## Crystals that contain zirconium: band gap and volume per atom

Here are band gap and volume per atom for 16 crystals that contain zirconium. The calculations used HSE06 and were carried out in the unnamed code. The mean atomic mass is derived from the formula, not from the calculations.

```
crystal                    band gap (eV)  mean atomic mass (u)  volume per atom (Å³)
Li2ZrF6 (P-31m)                     9.15                    24                11.169
ZrO2 (P4_2/nmc)                     5.74                    41                11.161
CaZrAl2O6 (R32)                     5.34                    28                 9.785
SrZrAl2O6 (R32)                     5.13                    33                10.166
ZrSnO4 (I4_1/a)                     5.08                    46                11.359
BaZrO3 (cubic perovskite)           4.72                    55                14.734
BaZrAl2O6 (R32)                     4.60                    38                10.770
ZrSnPb2O6 (Pmm2)                    3.86                    72                14.140
Zr4TiSn3O16 (Pmm2)                  3.62                    43                12.197
ZrSn3O8 (I-42m)                     3.57                    48                11.369
ZrSnO4 (Pmma)                       3.57                    46                12.402
Zr4Ti3SnO16 (Pmm2)                  3.48                    37                11.775
ZrTiO4 (Pmmm)                       3.46                    34                11.571
Zr2N (Pnnm)                         0.00                    65                15.930
ZrNi2Si2 (I4/mmm)                   0.00                    53                13.498
ZrTi2O (Cmmm)                       0.00                    51                14.634
```

The volume per atom ranges from 9.785 Å³ for CaZrAl2O6 to 15.930 Å³ for Zr2N. A larger volume per atom tends to go with a higher mean atomic mass. Zr4TiSn3O16 and ZrSn3O8 are one exception to this. The volume per atom of Zr4TiSn3O16 is larger (12.197 Å³ against 11.369 Å³). Its mean atomic mass is lower (43 u against 48 u). Compare Li2ZrF6 with ZrSn3O8. Their volumes per atom nearly match, at 11.169 Å³ and 11.369 Å³. Their mean atomic masses do not, at 24 u and 48 u. In CaZrAl2O6 9.785 Å³, SrZrAl2O6 10.166 Å³, BaZrAl2O6 10.770 Å³, one element goes down its group of the periodic table. The volume per atom increases steadily along the series. The mean volume per atom is 10.240 Å³ for the 3 crystals that contain aluminium. For the remaining crystals it is 12.765 Å³.